**Table of calculated minimum optical phonon frequency, maximum zone-centre phonon frequency without LO shift and volume per atom for crystals that contain silicon**

Calculations with CHGNet 0.3.0 in the chgnet package were carried out for 12 crystals that contain silicon. The table gives the resulting minimum optical phonon frequency, maximum zone-centre phonon frequency without LO shift and volume per atom. The mean atomic mass is obtained from the composition and does not depend on the calculations.

| crystal | min. optical phonon at Γ (cm⁻¹) | max. phonon at Γ, no LO shift (cm⁻¹) | mean atomic mass (u) | volume per atom (Å³) |
|---|---|---|---|---|
| WSiO4 (P-42_1m) | 104.2 | 869.4 | 45.99 | 10.1 |
| TiSiC2 (P6_3mc) | -53.4 | 831.1 | 24.99 | 11.6 |
| Sr2MnSiO6 (P-3m1) | -75.6 | 723.5 | 35.43 | 12.5 |
| ZnCdSiO4 (Pmc2_1) | 42.5 | 715.3 | 38.55 | 10.3 |
| SiC (NiAs type) | 323.3 | 632.3 | 20.05 | 8.4 |
| Si3Ge (R3m) | 88.4 | 383.5 | 39.22 | 21.2 |
| TiSi (Pnma) | 114.4 | 360.7 | 37.98 | 14.8 |
| Si3Ge (P2_1/m) | 49.2 | 346.9 | 39.22 | 21.3 |
| NbSi2 (Fddd) | -107.6 | 282.7 | 49.69 | 14.7 |
| Si3Ge4Sn (Amm2) | 38.1 | 270.9 | 61.69 | 23.8 |
| SrAl2Si2 (P-3m1) | 77.4 | 208.5 | 39.55 | 23.0 |
| CoSi2 (fluorite) | 56.7 | 177.4 | 38.37 | 12.9 |

The volume per atom ranges from 8.4 Å³ for SiC to 23.8 Å³ for Si3Ge4Sn. Crystals with a higher maximum zone-centre phonon frequency without LO shift tend to have a smaller volume per atom, although the relation is not strict. The tendency does not hold for Si3Ge (P2_1/m) and CoSi2: with 346.9 cm⁻¹ the maximum zone-centre phonon frequency without LO shift of Si3Ge (P2_1/m) is higher than the 177.4 cm⁻¹ of CoSi2, while the volume per atom of Si3Ge (P2_1/m), 21.3 Å³, is larger than that of CoSi2, 12.9 Å³. Averaged over the 3 crystals that contain germanium, the volume per atom is 22.1 Å³. For the others, the average is 13.1 Å³. Where the table lists a negative phonon frequency, the value should be read as imaginary. Such a frequency shows that the structure, in its present form, is not stable.